## Crystals of three elements: density, mean nearest-neighbour distance and minimum direct gap

Listed below are 14 crystals of three elements together with their density, mean nearest-neighbour distance and minimum direct gap. All values were calculated with PBE+D3(BJ) using VASP.

| crystal | structure | density (g/cm³) | mean nearest-neighbour distance (Å) | minimum direct gap (eV) |
|---|---|---|---|---|
| InB5N6 | P-62m | 3.5 | 1.518 | 3.22 |
| VOF3 | P-42_1m | 3.0 | 1.728 | 3.26 |
| LiAuO | Fddd | 9.7 | 1.992 | 0.52 |
| ZrHfS6 | Pm | 4.8 | 2.335 | 1.14 |
| Zr2Br3Cl5 | P1 | 3.4 | 2.443 | 3.09 |
| SnSeS | I2_12_12_1 | 4.5 | 2.473 | 1.29 |
| NaAlBr4 | Cmmm | 3.7 | 2.546 | 2.18 |
| SiSn4Se10 | P-3m1 | 5.8 | 2.682 | 0.69 |
| InBiSe3 | R3m | 7.0 | 2.798 | 0.77 |
| YTeCl | P6_3mc | 4.6 | 2.853 | 2.02 |
| AgAuI2 | P3m1 | 7.6 | 2.861 | 0.79 |
| Sb2Te2Se | R-3m | 6.5 | 2.987 | 0.18 |
| PbBi4Te7 | P-3m1 | 8.0 | 3.121 | 0.34 |
| K3BrCl2 | P-3m1 | 2.6 | 3.264 | 4.93 |

For LiAuO, a density of 9.7 g/cm³ is calculated, which is the highest in the table. The lowest density is that of K3BrCl2, 2.6 g/cm³. Minimum direct gap and density tend to run in opposite directions: where the minimum direct gap is larger, the density is mostly lower. LiAuO and Sb2Te2Se go against this. Although the minimum direct gap of LiAuO (0.52 eV) is larger than that of Sb2Te2Se (0.18 eV), a higher density is obtained for LiAuO: 9.7 g/cm³ against 6.5 g/cm³. Averaged over the 3 crystals that contain bromine, the density is 3.2 g/cm³. For the remaining crystals, the average is 5.9 g/cm³.